Results for zinc-doped crystals that contain arsenic: maximum gap near the Fermi level, change in volume per atom and distance to the site's neighbours

Calculations were carried out with VASP at the r2SCAN level for 15 zinc-doped crystals that contain arsenic. The maximum gap near the Fermi level, change in volume per atom and distance to the site's neighbours obtained are listed below.

| crystal | crystal structure | defect | max. gap near the Fermi level (eV) | change in volume (%) | mean distance to neighbours (Å) |
|---|---|---|---|---|---|
| Ga3In2As5 | R3m | Zn-doped, cell of 30 atoms | 0.2 | -2.0 | 2.430 |
| Al3BiSbAs | P3m1 | Zn-doped, cell of 24 atoms | 0.2 | -0.8 | 2.572 |
| AlInSbAs | R3m | Zn-doped, cell of 28 atoms | 0.3 | -0.4 | 2.580 |
| Al3GaBiAs3 | R3m | Zn-doped, cell of 32 atoms | 0.4 | -0.6 | 2.466 |
| AlGaSbAs | Pmm2 | Zn-doped, cell of 32 atoms | 0.5 | -0.3 | 2.543 |
| In2AsP | R3m | Zn-doped, cell of 28 atoms | 0.6 | -1.8 | 2.439 |
| Al4Sb3As | Amm2 | Zn-doped, cell of 32 atoms | 0.6 | -0.4 | 2.599 |
| Al5SbAs2P2 | R3m | Zn-doped, cell of 30 atoms | 0.8 | -0.5 | 2.437 |
| Al2Ga3As5 | R3m | Zn-doped, cell of 30 atoms | 1.1 | -0.2 | 2.443 |
| CdSiAs2 | I-42d | Zn-doped, cell of 32 atoms | 1.1 | -1.3 | 2.522 |
| AlInAs2 | P-4m2 | Zn-doped, cell of 32 atoms | 1.1 | -0.1 | 2.471 |
| AlGa2As3 | P3m1 | Zn-doped, cell of 36 atoms | 1.2 | -0.2 | 2.444 |
| BAs | zinc blende | Zn-doped, cell of 32 atoms | 1.2 | 3.2 | 2.288 |
| Al3Ga3SbAs3P2 | P31m | Zn-doped, cell of 36 atoms | 1.4 | -0.2 | 2.453 |
| Al4InAs2P3 | Imm2 | Zn-doped, cell of 30 atoms | 1.7 | -0.1 | 2.397 |

- The change in volume per atom and the maximum gap near the Fermi level are found to rise together in most cases.
- Zn-doped AlGaSbAs goes against this: its change in volume per atom is larger than that of Zn-doped CdSiAs2 (-0.3 % against -1.3 %), yet its maximum gap near the Fermi level is smaller (0.5 eV against 1.1 eV).
- A mean maximum gap near the Fermi level of 1.1 eV is obtained for the 4 crystals that contain phosphorus, compared with 0.7 eV for the rest.